### Debye temperature and longitudinal speed of sound of crystals that contain strontium

Below are calculated values of the Debye temperature and longitudinal speed of sound for 7 crystals that contain strontium. The method throughout was PBEsol+D3(BJ), run in SIESTA. Unlike the other columns, the mean atomic mass is not a computed quantity but follows from the formula.

| crystal | structure | elastic Debye temperature (K) | mean atomic mass (u) | longitudinal speed of sound (km/s) |
|---|---|---|---|---|
| Sr6SnPbO2 | Fm-3m | 311.73 | 88 | 4.48 |
| SrBiSbO6 | P312 | 335.77 | 57 | 4.75 |
| BaSrAgSbO6 | I-4 | 352.32 | 55 | 5.27 |
| SrO | rock salt | 463.25 | 52 | 6.05 |
| Sr3MgO4 | Pm-3m | 514.61 | 44 | 6.51 |
| SrMgO2 | P4/mmm | 590.85 | 36 | 7.16 |
| SrMg3O4 | Pm-3m | 701.23 | 28 | 7.93 |

Ordering the rows by rising mean atomic mass puts them in order of falling longitudinal speed of sound, without exception. The highest longitudinal speed of sound in the table belongs to SrMg3O4 (7.93 km/s), and the lowest to Sr6SnPbO2 (4.48 km/s). Splitting the table, the 3 crystals that contain magnesium average 7.20 km/s in longitudinal speed of sound, and the rest average 5.14 km/s.